**Table of elastic constant C44, shear modulus, Debye temperature and minimum optical phonon frequency for crystals that contain gold**

I calculated the elastic constant C44, shear modulus, Debye temperature and minimum optical phonon frequency of 8 crystals that contain gold with r2SCAN, using GPAW 26.7.0, and collected the results in the following table.

```
crystal        structure  C44 (GPa)  shear modulus (GPa)  elastic Debye temperature (K)  min. optical phonon at Γ (cm⁻¹)
AlGaAu      half-Heusler       43.4                 31.8                          240.9                           162.20
LuAuSn      half-Heusler       56.2                 48.7                          238.7                           131.57
AlAuTe2            I-42d       27.9                 20.8                          190.5                            19.98
CuAu3         Cu3Au type       41.0                 30.1                          179.1                            80.17
AlCd2AuTe4         I-42m       22.8                 17.0                          174.3                            23.52
NbAu3Te3Se           R3m       19.0                 17.6                          159.0                            34.74
GaAuHg2Te4           I-4       23.8                 16.6                          155.5                            18.62
NaAuTe          P6_3/mmc        5.8                 12.8                          148.8                            19.39
```

- AlGaAu came out with the highest Debye temperature, 240.9 K, and NaAuTe with the lowest Debye temperature, 148.8 K.
- When the crystals were compared, those with a higher shear modulus mostly also had a higher Debye temperature.
- LuAuSn and AlGaAu went against this. With 48.7 GPa, LuAuSn had a higher shear modulus than AlGaAu, which had 31.8 GPa. Even so, the Debye temperature of LuAuSn, 238.7 K, was lower than that of AlGaAu, 240.9 K.